# Longitudinal speed of sound, band gap and shear modulus computed for crystals that contain antimony

The following table reports the longitudinal speed of sound, band gap and shear modulus of 6 crystals that contain antimony. All values were computed at the PBEsol level with VASP.

| crystal | structure | longitudinal speed of sound (km/s) | band gap (eV) | shear modulus (GPa) |
|---|---|---|---|---|
| YSbO4 | I4_1/amd | 6.05 | 2.3 | 45.2 |
| Al3Sb2P | Imm2 | 5.31 | 0.8 | 33.1 |
| Al2GaInSb2As2 | Pmm2 | 4.50 | 0.2 | 30.6 |
| AlGa2In3Sb6 | P31m | 3.79 | 0.0 | 23.6 |
| Ga4B2Sb3As3 | P3m1 | 4.48 | 0.0 | 32.2 |
| In5Sb3P2 | R3m | 3.83 | 0.0 | 22.4 |

The data suggest that the band gap is generally larger in crystals whose longitudinal speed of sound is higher. Those 3 crystals that contain indium show a mean band gap of 0.1 eV, whereas the others show 1.0 eV.

With PBEsol, calculated band gaps are typically lower than their measured counterparts.